## Nitrogen-doped crystals: gap between filled and empty levels and maximum atomic spin moment

The table lists gap between filled and empty levels and maximum atomic spin moment for 6 nitrogen-doped crystals. All values were calculated with PBE0 in VASP. The structures were relaxed beforehand with PBE, a different method.

<table>
<tr><th>crystal</th><th>crystal structure</th><th>defect</th><th>gap between filled and empty levels (eV)</th><th>max. spin moment of an atom (μB)</th></tr>
<tr><td>MgZn2O3</td><td>P6_3mc</td><td>N-doped, cell of 36 atoms</td><td>0.00</td><td>0.567</td></tr>
<tr><td>MgZnO2</td><td>P3m1</td><td>N-doped, cell of 32 atoms</td><td>0.00</td><td>0.565</td></tr>
<tr><td>MgSn2PbO6</td><td>R3</td><td>N-doped, cell of 30 atoms</td><td>1.90</td><td>0.337</td></tr>
<tr><td>ZnCr2O4</td><td>I4_1/amd</td><td>N-doped, cell of 28 atoms</td><td>2.58</td><td>2.922</td></tr>
<tr><td>Na2CuAgO4</td><td>P-1</td><td>N-doped, cell of 24 atoms</td><td>2.96</td><td>0.729</td></tr>
<tr><td>La2O3</td><td>P6/mmm</td><td>N-doped, cell of 30 atoms</td><td>3.14</td><td>0.545</td></tr>
</table>

Compare gap between filled and empty levels with maximum atomic spin moment. No clear pattern emerges in this table. Maximum atomic spin moment spans from 0.337 μB for N-doped MgSn2PbO6 to 2.922 μB for N-doped ZnCr2O4. So N-doped ZnCr2O4 has the largest maximum atomic spin moment and N-doped MgSn2PbO6 the smallest maximum atomic spin moment.